Each of the 9 crystals of space group Pmn2_1 below appears with its lattice parameter c and formation energy. The values come from calculations with r2SCAN+D4 in the unnamed code.

\begin{tabular}{lrr}
\hline
crystal & c (Å) & formation energy (eV/atom) \\
\hline
CuAgAs2Se2 & 5.78 & -0.1084 \\
GaAlP2 & 5.45 & -0.6269 \\
Ga2PN & 5.70 & -0.3776 \\
Al2PN & 5.51 & -0.9125 \\
In2PN & 6.20 & -0.1168 \\
B2PN & 4.73 & -0.3941 \\
GaAlSb2 & 6.12 & -0.2238 \\
CuAgAs2S2 & 5.61 & -0.2017 \\
CuAgAs2Te2 & 5.91 & -0.0077 \\
\hline
\end{tabular}

CuAgAs2Te2 has the highest formation energy in the table, -0.0077 eV/atom, and Al2PN the lowest, -0.9125 eV/atom. The lattice parameter c and the formation energy mostly rise together in this table. One exception involves Al2PN and B2PN. Although Al2PN has the larger lattice parameter c, with 5.51 Å against 4.73 Å, its formation energy of -0.9125 eV/atom is lower than that of B2PN, -0.3941 eV/atom. The 3 crystals that contain aluminium have a mean formation energy of -0.5877 eV/atom, the others one of -0.2011 eV/atom.